**Density, band gap and volume per atom calculated for crystals with the rock-salt structure**

The following table summarizes the density, band gap and volume per atom of 7 crystals with the rock-salt structure, as calculated with the unnamed code at the r2SCANh level. The mean atomic mass was obtained from the formula and not from the calculations.

| crystal | mean atomic mass (u) | density (g/cm³) | band gap (eV) | volume per atom (Å³) |
|---|---|---|---|---|
| AgBr | 94 | 6.4 | 2.0 | 24.2 |
| KI | 83 | 3.1 | 5.1 | 44.5 |
| CaSe | 60 | 3.8 | 3.1 | 26.1 |
| KCl | 37 | 2.0 | 6.5 | 31.1 |
| KBr | 60 | 2.7 | 5.7 | 35.9 |
| RbBr | 83 | 3.3 | 5.5 | 41.5 |
| NaI | 75 | 3.7 | 5.0 | 33.7 |

In most cases, the density is lower where the band gap is larger. An exception is found for RbBr and KI. The band gap of RbBr is larger (5.5 eV against 5.1 eV), yet its density is higher (3.3 g/cm³ against 3.1 g/cm³). The series KCl 2.0 g/cm³, KBr 2.7 g/cm³, KI 3.1 g/cm³ differs by a single element taken from successive rows of one group, and the density rises at every step. The lowest density is obtained for KCl, with 2.0 g/cm³, and the highest for AgBr, with 6.4 g/cm³. When the crystals are grouped, the 3 that contain potassium show a mean density of 2.6 g/cm³, while the remainder show 4.3 g/cm³.